### Layer spacing and band gap in a set of sheets that contain selenium

Here are 7 sheets that contain selenium. For each one the table gives the layer spacing and band gap. These are calculated values, from LDA runs in VASP 6.6.1.

| crystal | form | layer spacing (Å) | band gap (eV) |
|---|---|---|---|
| WSe2 | turned 180°, Se over a hollow | 6.57 | 1.4 |
| TaSe2 | 2 layers | 6.32 | 0.0 |
| ZrTeSe | 3 layers | 6.30 | 0.0 |
| WSeS | parallel, S over W | 6.21 | 1.1 |
| GeSeS | 4 layers | 5.80 | 0.0 |
| ZrSeS | 2 layers | 5.73 | 0.4 |
| PtSeS | 2 layers | 4.73 | 0.3 |

The largest layer spacing belongs to WSe2, with 6.57 Å. The smallest layer spacing belongs to PtSeS, with 4.73 Å. The layer spacing says little about the band gap here. The two do not follow each other in any clear way. Split the table in two. The 4 crystals that contain sulfur have a mean layer spacing of 5.62 Å. The others have a mean of 6.40 Å.